Crystals that contain niobium: density of states near the Fermi level, elastic constant C11, Poisson's ratio and longitudinal speed of sound

For 8 crystals that contain niobium the table gives density of states near the Fermi level, elastic constant C11, Poisson's ratio and longitudinal speed of sound. The numbers were calculated with PBEsol, run in VASP.

| crystal | structure | DOS within 0.2 eV of the Fermi level (states/eV per atom) | C11 (GPa) | Poisson's ratio | longitudinal speed of sound (km/s) |
|---|---|---|---|---|---|
| TaNb2 | I4/mmm | 1.35 | 282.2 | 0.38 | 4.7 |
| BaNbO3 | cubic perovskite | 0.25 | 356.3 | 0.27 | 6.9 |
| HfNbN | P4/nmm | 0.48 | 346.3 | 0.28 | 5.7 |
| NbReW2 | P4mm | 0.50 | 506.1 | 0.30 | 5.4 |
| NbAlMoC | P-6m2 | 0.42 | 349.8 | 0.23 | 7.3 |
| NbMo3N4 | P-6m2 | 0.34 | 630.2 | 0.24 | 8.7 |
| Nb3CN2 | I4/mmm | 0.44 | 559.2 | 0.27 | 8.2 |
| NbAlC2 | R-3m | 0.19 | 519.5 | 0.27 | 8.7 |

Crystals with a higher longitudinal speed of sound tend to have a lower Poisson's ratio, though not in every case. Compare NbAlC2 and NbAlMoC. The longitudinal speed of sound of NbAlC2 is higher (8.7 km/s against 7.3 km/s), but its Poisson's ratio is higher (0.27 against 0.23). The Poisson's ratio spans from NbAlMoC, at 0.23, to TaNb2, at 0.38.